This table holds longitudinal speed of sound, transverse speed of sound, volume per atom and maximum zone-centre phonon frequency without LO shift of 13 crystals that contain gallium, each computed with PBEsol using the unnamed plane-wave code.

```json
[
  {"crystal": "Y2Sc5GaN8 (P4/mmm)", "longitudinal speed of sound (km/s)": 8.6, "transverse speed of sound (km/s)": 5.2, "volume per atom (Å³)": 11.837, "max. phonon at Γ, no LO shift (cm⁻¹)": 631.4},
  {"crystal": "Sc3GaInN5 (R3m)", "longitudinal speed of sound (km/s)": 7.8, "transverse speed of sound (km/s)": 4.4, "volume per atom (Å³)": 11.075, "max. phonon at Γ, no LO shift (cm⁻¹)": 641.8},
  {"crystal": "YSc2Ga2N5 (R-3m)", "longitudinal speed of sound (km/s)": 7.5, "transverse speed of sound (km/s)": 3.9, "volume per atom (Å³)": 11.046, "max. phonon at Γ, no LO shift (cm⁻¹)": 638.7},
  {"crystal": "AlGa3P2N2 (Cm)", "longitudinal speed of sound (km/s)": 6.9, "transverse speed of sound (km/s)": 3.9, "volume per atom (Å³)": 15.232, "max. phonon at Γ, no LO shift (cm⁻¹)": 656.4},
  {"crystal": "Y2ScGaN4 (R3m)", "longitudinal speed of sound (km/s)": 7.1, "transverse speed of sound (km/s)": 3.7, "volume per atom (Å³)": 12.260, "max. phonon at Γ, no LO shift (cm⁻¹)": 606.1},
  {"crystal": "Al2GaB2As5 (Imm2)", "longitudinal speed of sound (km/s)": 6.0, "transverse speed of sound (km/s)": 3.5, "volume per atom (Å³)": 18.771, "max. phonon at Γ, no LO shift (cm⁻¹)": 604.4},
  {"crystal": "Ga5AsP4 (Cm)", "longitudinal speed of sound (km/s)": 5.8, "transverse speed of sound (km/s)": 3.4, "volume per atom (Å³)": 20.590, "max. phonon at Γ, no LO shift (cm⁻¹)": 377.9},
  {"crystal": "Ga4SbAsP2 (I-42m)", "longitudinal speed of sound (km/s)": 5.1, "transverse speed of sound (km/s)": 3.0, "volume per atom (Å³)": 22.648, "max. phonon at Γ, no LO shift (cm⁻¹)": 332.6},
  {"crystal": "Ga2In5N7 (R3m)", "longitudinal speed of sound (km/s)": 5.8, "transverse speed of sound (km/s)": 3.0, "volume per atom (Å³)": 14.310, "max. phonon at Γ, no LO shift (cm⁻¹)": 663.8},
  {"crystal": "GaAlSb2 (I-42d)", "longitudinal speed of sound (km/s)": 4.4, "transverse speed of sound (km/s)": 2.5, "volume per atom (Å³)": 28.862, "max. phonon at Γ, no LO shift (cm⁻¹)": 312.7},
  {"crystal": "Ga2AgAsSe2 (I-4m2)", "longitudinal speed of sound (km/s)": 4.1, "transverse speed of sound (km/s)": 2.1, "volume per atom (Å³)": 23.826, "max. phonon at Γ, no LO shift (cm⁻¹)": 265.1},
  {"crystal": "YGaPt2 (P6_3/mmc)", "longitudinal speed of sound (km/s)": 4.1, "transverse speed of sound (km/s)": 2.0, "volume per atom (Å³)": 18.252, "max. phonon at Γ, no LO shift (cm⁻¹)": 196.1},
  {"crystal": "Na2GaInS4 (I-4)", "longitudinal speed of sound (km/s)": 3.9, "transverse speed of sound (km/s)": 1.9, "volume per atom (Å³)": 24.332, "max. phonon at Γ, no LO shift (cm⁻¹)": 352.5}
]
```

The transverse speed of sound and the longitudinal speed of sound tend to rise together, with some exceptions. The comparison between AlGa3P2N2 and Y2ScGaN4 breaks the pattern. The transverse speed of sound is 3.9 km/s for AlGa3P2N2 and 3.7 km/s for Y2ScGaN4, but the longitudinal speed of sound of AlGa3P2N2, 6.9 km/s, is lower than the 7.1 km/s found for Y2ScGaN4. Crystals that contain scandium, 4 in all, show a mean transverse speed of sound of 4.3 km/s. For the others the mean is 2.8 km/s.